# Table of band gap and ionisation energy: single layers

For this sheet I ran r2SCAN+D3(BJ)-ATM calculations in the unnamed plane-wave code on 6 single layers. The table gives the resulting band gap and ionisation energy. Before these calculations, I relaxed the crystal structures with PBE+D3(BJ).

```json
[
  {"crystal": "As2Te3", "band gap (eV)": 0.8, "ionisation energy (eV)": 4.84},
  {"crystal": "BiSbTe2Se", "band gap (eV)": 1.0, "ionisation energy (eV)": 5.27},
  {"crystal": "Sb2Se3", "band gap (eV)": 1.1, "ionisation energy (eV)": 5.34},
  {"crystal": "Hf4PtSe2S8", "band gap (eV)": 1.1, "ionisation energy (eV)": 6.13},
  {"crystal": "Bi3SbTe6", "band gap (eV)": 1.2, "ionisation energy (eV)": 5.39},
  {"crystal": "Sn3Se2S4", "band gap (eV)": 1.6, "ionisation energy (eV)": 6.76}
]
```

The ionisation energy ranges from 4.84 eV for As2Te3 up to 6.76 eV for Sn3Se2S4. Crystals with a larger band gap mostly have a higher ionisation energy as well. One counterexample is Bi3SbTe6 compared with Hf4PtSe2S8. Its band gap is larger (1.2 eV versus 1.1 eV), while its ionisation energy is lower (5.39 eV versus 6.13 eV).